Unnamed-code calculations with r2SCAN gave the band gaps of the 10 crystals of space group Imm2 that contain arsenic in the table. All crystal structures had been relaxed with PBEsol before these calculations. Mean atomic masses come from the chemical formulas, not from the calculations.

```
crystal      band gap (eV)  mean atomic mass (u)
La2Al2GaAs            0.00                  79.4
Al5As2P3              1.65                  37.8
GaIn2AsN2             0.00                  67.0
Ni4BiAs3              0.00                  83.6
Ga2InAsP2             1.23                  65.2
HfMoAs2               0.00                 106.1
Al3In2As4P            1.27                  64.1
Al3In2As3P2           1.28                  59.7
In2BAs3               0.19                  77.5
Al3In2As5             1.30                  68.5
```

Crystals with a larger band gap tend to have a lower mean atomic mass. Not every pair fits. Although the band gap of In2BAs3 is larger than that of GaIn2AsN2 (0.19 eV, 0.00 eV), its mean atomic mass, 77.5 u, is higher than the 67.0 u of GaIn2AsN2. Likewise, Al3In2As5 has a larger band gap than Ga2InAsP2 (1.30 eV vs. 1.23 eV), while its mean atomic mass is higher (68.5 u vs. 65.2 u). Averaged over the 4 crystals that contain phosphorus, the band gap is 1.36 eV, against 0.25 eV for the rest.